# Crystals of space group P3m1 that contain nitrogen compared by maximum zone-centre phonon frequency without LO shift, volume per atom and minimum optical phonon frequency

We calculated the maximum zone-centre phonon frequency without LO shift, volume per atom and minimum optical phonon frequency of 13 crystals of space group P3m1 that contain nitrogen with GFN1-xTB, using tblite, and collected the results in the table below.

```
crystal     max. phonon at Γ, no LO shift (cm⁻¹)  volume per atom (Å³)  min. optical phonon at Γ (cm⁻¹)
AlB3PN3                                  1024.55                   8.6                            -60.2
HfV5CN5                                   562.91                   8.8                             62.1
GaB5AsN5                                  984.74                   9.5                            -74.8
HfTi5CN5                                  580.18                   9.5                             73.0
B3P2N                                     969.55                  10.0                            124.7
B3SbAs2N2                                 929.78                  12.1                             48.7
Ga2In3BN6                                 971.79                  13.7                           -256.9
Ga2In3SbN6                                514.24                  15.4                            -66.2
GaIn3AsN3                                 449.87                  17.9                             23.1
Al6As5N                                   555.45                  20.0                             27.3
Al4In2As5N                                575.19                  21.2                            -31.1
Ga6As5N                                   436.12                  22.1                             30.5
GaIn5As5N                                 437.42                  25.4                            -28.7
```

On the whole, the volume per atom goes down as the maximum zone-centre phonon frequency without LO shift goes up: where the maximum zone-centre phonon frequency without LO shift is higher, the volume per atom is mostly smaller. The trend does not hold for Ga2In3BN6 and HfV5CN5. The maximum zone-centre phonon frequency without LO shift is 971.79 cm⁻¹ for Ga2In3BN6 and 562.91 cm⁻¹ for HfV5CN5, while the volume per atom is 13.7 Å³ for Ga2In3BN6, which is larger than the 8.8 Å³ of HfV5CN5. The largest volume per atom in the table belongs to GaIn5As5N (25.4 Å³), and the smallest to AlB3PN3 (8.6 Å³).

A negative entry in the phonon frequencies above marks an imaginary frequency. Where one appears, the structure is not stable as given.